### Crystals that contain fluorine: electronic permittivity, elastic constant C12 and effective electron mass

Here are 8 crystals that contain fluorine, each with its electronic permittivity, elastic constant C12 and effective electron mass as calculated by PBEsol. The calculations were run in Quantum ESPRESSO 7.5.

| crystal | structure | electronic relative permittivity | C12 (GPa) | electron mass (mₑ) |
|---|---|---|---|---|
| K2PdF6 | Fm-3m | 2.4 | 13.3 | 1.977 |
| SrIF | P4/nmm | 3.7 | 11.8 | 0.377 |
| NaPF6 | Fm-3m | 1.7 | 6.2 | 0.668 |
| KClF4 | I4/mcm | 2.3 | 17.5 | 1.583 |
| Ca3PF3 | Pm-3m | 3.6 | 17.5 | 0.631 |
| CsKF2 | P4/mmm | 2.2 | 25.4 | 0.473 |
| CsF | rock salt | 2.4 | 14.2 | 0.401 |
| YHF2 | P4/mmm | 2.4 | 12.4 | 1.810 |

In this table, the electronic permittivity and the elastic constant C12 show no clear relation to each other. The highest elastic constant C12 belongs to CsKF2 (25.4 GPa), while NaPF6 has the lowest (6.2 GPa). On average, the elastic constant C12 is 18.7 GPa for the 3 crystals that contain potassium and 12.4 GPa for the remaining ones.